Crystals that contain calcium: formation energy and effective hole mass

I calculated the formation energy and effective hole mass of 9 crystals that contain calcium with LDA, using VASP 6.6.1, and the values are collected in the table below.

| crystal | formation energy (eV/atom) | hole mass (mₑ) |
|---|---|---|
| SrCaPt3O8 (R3m) | -1.7166 | 2.544 |
| CaCdSi2O6 (C2/c) | -2.9095 | 2.254 |
| CaCo2S4 (spinel) | -0.8818 | 1.494 |
| Ba2Ca2HfTi3O12 (P-4) | -3.5721 | 1.200 |
| Na2CaH2Cl2 (P4/mmm) | -1.2075 | 0.972 |
| SrCaPb2O6 (Imm2) | -2.0926 | 0.963 |
| CaY4CdSe8 (F-43m) | -1.6930 | 0.469 |
| Ca2TaBiO6 (I4/m) | -2.8112 | 0.462 |
| Ca2Mg4Te3S3 (C2/m) | -1.3870 | 0.379 |

The effective hole mass ranges from 0.379 mₑ for Ca2Mg4Te3S3 up to 2.544 mₑ for SrCaPt3O8. There is no pattern I can make out linking formation energy to effective hole mass for these crystals.